### Calculated mean nearest-neighbour distance and surface energy for films that contain nickel

Below are mean nearest-neighbour distance and surface energy of 12 films that contain nickel. None of the values is measured. They were computed in VASP with PBE.

| crystal | crystal structure | film | mean nearest-neighbour distance (Å) | surface energy (J/m²) |
|---|---|---|---|---|
| Fe3Co2Ni(010) | Cmmm | 11.7 Å | 2.43 | 2.3 |
| Ni3Pd2(110) | I4/mmm | 3.8 Å | 2.41 | 1.8 |
| Ni2Pd(10-10) | CdI2 type | 11.4 Å | 2.46 | 1.7 |
| Al3CoNiPt(110) | P4mm | 4.1 Å | 2.49 | 1.7 |
| NiGe(010) | Pnma | 6.9 Å | 2.35 | 1.4 |
| Ga3Ni2(0001) | P-3m1 | 4.9 Å | 2.50 | 1.2 |
| NiPd2IrGe2(001) | P-4m2 | 19.3 Å | 2.48 | 1.2 |
| NiCu2(111) | fluorite | 15.9 Å | 2.36 | 1.0 |
| MgNiBi(110) | half-Heusler | 6.7 Å | 2.65 | 0.8 |
| NiAgSn2(10-10) | P-3m1 | 7.2 Å | 2.60 | 0.8 |
| NiS(10-10) | NiAs type | 9.0 Å | 2.34 | 0.4 |
| Ni2SeS(11-20) | P-6m2 | 3.6 Å | 2.25 | 0.1 |

For mean nearest-neighbour distance, MgNiBi(110) leads with 2.65 Å. Ni2SeS(11-20) comes last with 2.25 Å. In this set, the surface energy does not follow the mean nearest-neighbour distance in any clear way. NiGe(010) and NiS(10-10) match closely in mean nearest-neighbour distance (2.35 Å, 2.34 Å). They part clearly in surface energy (1.4 J/m², 0.4 J/m²).